Summary of minimum direct gap and volume per atom across crystals of space group C2/m that contain sulfur

I've put the minimum direct gap and volume per atom of 6 crystals of space group C2/m that contain sulfur into the table below. The figures come from rVV10 calculations run in the unnamed plane-wave code. Unlike the other values, the mean atomic mass does not depend on the calculations, only on the formula.

\begin{tabular}{lrrr}
\hline
crystal & minimum direct gap (eV) & mean atomic mass (u) & volume per atom (Å³) \\
\hline
PtSnSe2S2 & 0.9 & 89.31 & 23.802 \\
PtSnS4 & 1.2 & 73.67 & 21.620 \\
Pt2Sn3S10 & 1.1 & 71.13 & 22.308 \\
SbS2 & 0.7 & 61.96 & 24.319 \\
GaS & 1.3 & 50.89 & 22.404 \\
As2S3 & 1.0 & 49.20 & 22.317 \\
\hline
\end{tabular}

Of all the crystals here, SbS2 has the largest volume per atom (24.319 Å³) and PtSnS4 the smallest (21.620 Å³). The table suggests that the minimum direct gap tends to be smaller in crystals whose volume per atom is larger, at least as a rule. The trend breaks down for GaS and Pt2Sn3S10. Although GaS has the larger volume per atom of the two (22.404 Å³ and 22.308 Å³), its minimum direct gap is larger than that of Pt2Sn3S10 (1.3 eV and 1.1 eV).